Lead-doped crystals: distance to the site's neighbours, change in volume per atom and maximum gap near the Fermi level

We ran r2SCAN calculations in VASP 6.6.1 for 12 lead-doped crystals, and the table gives their distance to the site's neighbours, change in volume per atom and maximum gap near the Fermi level.

```
crystal,crystal structure,defect,mean distance to neighbours (Å),change in volume (%),max. gap near the Fermi level (eV)
K2NaAlF6,Fm-3m,"Pb-doped, cell of 40 atoms",2.4172,9.68,6.4
VAg3O4,C2/c,"Pb-doped, cell of 32 atoms",2.5052,1.99,0.5
Rb2SnBr6,Fm-3m,"Pb-doped, cell of 36 atoms",2.7121,0.83,2.4
IrSb3,Im-3,"Pb-doped, cell of 32 atoms",2.8577,0.60,0.2
KNa2BN2,I4/mmm,"Pb-doped, cell of 30 atoms",2.7057,4.36,1.3
Al3GaAs2P2,Pm,"Pb-doped, cell of 32 atoms",2.7110,2.68,0.7
GaAlN2,P3m1,"Pb-doped, cell of 36 atoms",2.2414,3.43,1.6
Na3ClO,Pm-3m,"Pb-doped, cell of 40 atoms",2.3624,4.24,1.5
Na2LiAlH6,Fm-3m,"Pb-doped, cell of 40 atoms",2.1364,14.42,1.8
B6P,R-3m,"Pb-doped, cell of 28 atoms",2.1429,5.91,1.7
AlCuTe2,I-42d,"Pb-doped, cell of 32 atoms",2.9683,2.53,0.9
CdTe,zinc blende,"Pb-doped, cell of 32 atoms",3.1048,2.14,1.0
```

Crystals with a larger change in volume per atom mostly have a smaller distance to the site's neighbours. Compare Pb-doped K2NaAlF6 with Pb-doped GaAlN2. With 9.68 %, Pb-doped K2NaAlF6 has a larger change in volume per atom than Pb-doped GaAlN2 (3.43 %), and still its distance to the site's neighbours of 2.4172 Å is larger than that of Pb-doped GaAlN2, which is 2.2414 Å. Likewise, Pb-doped Al3GaAs2P2 has a larger change in volume per atom than Pb-doped VAg3O4 (2.68 % and 1.99 %), but the distance to the site's neighbours of Pb-doped Al3GaAs2P2 is larger, at 2.7110 Å for Pb-doped Al3GaAs2P2 against 2.5052 Å for Pb-doped VAg3O4.